### Elemental crystals: density and mean nearest-neighbour distance

For each of 10 elemental crystals, the table gives the density and mean nearest-neighbour distance as calculated with EAM in LAMMPS.

| crystal | density (g/cm³) | mean nearest-neighbour distance (Å) |
|---|---|---|
| Pd (Cmcm) | 11.6 | 2.613 |
| Nb (P6/mmm) | 8.3 | 2.735 |
| Nb (Fddd) | 8.4 | 2.814 |
| Nb (fcc) | 8.6 | 2.940 |
| Ag (Cmcm) | 9.8 | 2.809 |
| Ti (fcc) | 4.4 | 2.938 |
| Mg (Cmcm) | 1.7 | 3.193 |
| Mg (fcc) | 1.8 | 3.178 |
| Al (hcp) | 2.6 | 2.819 |
| Cu (R-3m) | 9.0 | 2.552 |

The largest mean nearest-neighbour distance belongs to Mg (Cmcm) and the smallest mean nearest-neighbour distance to Cu. On the whole, the density falls as the mean nearest-neighbour distance rises. Nb (fcc) and Nb (P6/mmm) run against this: Nb (fcc) has the larger mean nearest-neighbour distance (2.940 Å against 2.735 Å), yet its density is higher, 8.6 g/cm³ against 8.3 g/cm³. Ag (2.809 Å) and Al (2.819 Å) differ little in mean nearest-neighbour distance. Their density, however, is 9.8 g/cm³ and 2.6 g/cm³ respectively.